We calculated the formation energy, band gap, volume per atom and density of 7 crystals of two elements with PBE+D3, using GPAW, and collect the results here.

| crystal | structure | formation energy (eV/atom) | band gap (eV) | volume per atom (Å³) | density (g/cm³) |
|---|---|---|---|---|---|
| ZnAg | CsCl type | -0.143 | 0.0 | 15.654 | 9.189 |
| CdSe | NiAs type | -0.487 | 0.0 | 23.092 | 6.881 |
| SnC | NiAs type | 1.381 | 0.0 | 14.046 | 7.727 |
| AuSn | R-3m | -0.160 | 0.0 | 22.477 | 11.661 |
| CdS | NiAs type | -0.579 | 0.7 | 20.426 | 5.873 |
| GaSe | P6_3mc | -0.610 | 0.7 | 25.190 | 4.901 |
| CdS | zinc blende | -0.729 | 1.1 | 24.967 | 4.804 |

On the whole, a higher formation energy goes with a smaller volume per atom, but not in every case. Compare CdSe and CdS (NiAs type). The formation energy is higher for CdSe (-0.487 eV/atom against -0.579 eV/atom), but the volume per atom of CdSe is larger (23.092 Å³ against 20.426 Å³), contrary to the trend. In this table, GaSe has the largest volume per atom, at 25.190 Å³, and SnC the smallest, at 14.046 Å³.